Table contents: density and volume per atom of 11 crystals of space group I4/mmm, from PBE calculations performed with VASP 6.6.1. The mean atomic mass column is obtained from composition alone, not from the calculations.

| crystal | density (g/cm³) | volume per atom (Å³) | mean atomic mass (u) |
|---|---|---|---|
| Sr3Be | 2.9 | 39.38 | 67.97 |
| Cs2Cu | 3.0 | 61.13 | 109.79 |
| CsBa3 | 3.1 | 71.88 | 136.22 |
| SrAl4Bi2 | 4.0 | 36.56 | 87.64 |
| Ge5S | 5.1 | 21.58 | 65.87 |
| SnSe | 5.9 | 27.62 | 98.84 |
| Nb2SnB2O | 6.1 | 15.53 | 57.02 |
| GaSb2 | 6.7 | 25.91 | 104.41 |
| Ge2Sn3 | 6.7 | 24.73 | 100.28 |
| Co2HgSe2 | 6.9 | 22.87 | 95.28 |
| CdW2 | 14.9 | 17.84 | 160.03 |

CdW2 has the highest density in the table (14.9 g/cm³), and Sr3Be has the lowest density (2.9 g/cm³). In most cases the density is lower where the volume per atom is larger. Compared with Ge5S, GaSb2 has a larger volume per atom (25.91 Å³ against 21.58 Å³), while its density is higher (6.7 g/cm³ against 5.1 g/cm³). Despite a larger volume per atom, GaSb2 exceeds Ge5S in density. This follows from its heavier atoms, 104.41 u on average against 65.87 u, as density is the ratio of mean atomic mass to volume per atom. A further deviation occurs for Co2HgSe2 and Nb2SnB2O. With volume per atom values of 22.87 Å³ and 15.53 Å³, Co2HgSe2 has the larger volume per atom, yet its density (6.9 g/cm³) is higher than that of Nb2SnB2O (6.1 g/cm³). The higher density of Co2HgSe2, despite its larger volume per atom, results from its heavier atoms: the mean atomic mass is 95.28 u for Co2HgSe2 against 57.02 u for Nb2SnB2O. Since density is mean atomic mass divided by volume per atom, this accounts for the difference.